### Computed shear modulus, elastic constant C11, bulk modulus and elastic constant C44 for elemental crystals

Listed below are shear modulus, elastic constant C11, bulk modulus and elastic constant C44 of 6 elemental crystals. Every value was calculated with vdW-DF2 using SIESTA 5.4.2.

```
crystal	structure	shear modulus (GPa)	C11 (GPa)	bulk modulus (GPa)	C44 (GPa)
Li	fcc	5.8	17.1	15.29	13.49
Sr	bcc	11.8	26.1	17.20	17.35
Mg	hcp	19.2	59.8	35.07	19.86
Si	diamond	61.0	136.0	73.62	72.79
Ta	bcc	54.0	240.9	183.23	62.56
W	bcc	134.6	469.4	282.04	130.78
```

Every crystal keeps its place whether the table is sorted by bulk modulus or by elastic constant C11. Of the crystals in the table, W has the highest bulk modulus, 282.04 GPa, and Li the lowest bulk modulus, 15.29 GPa.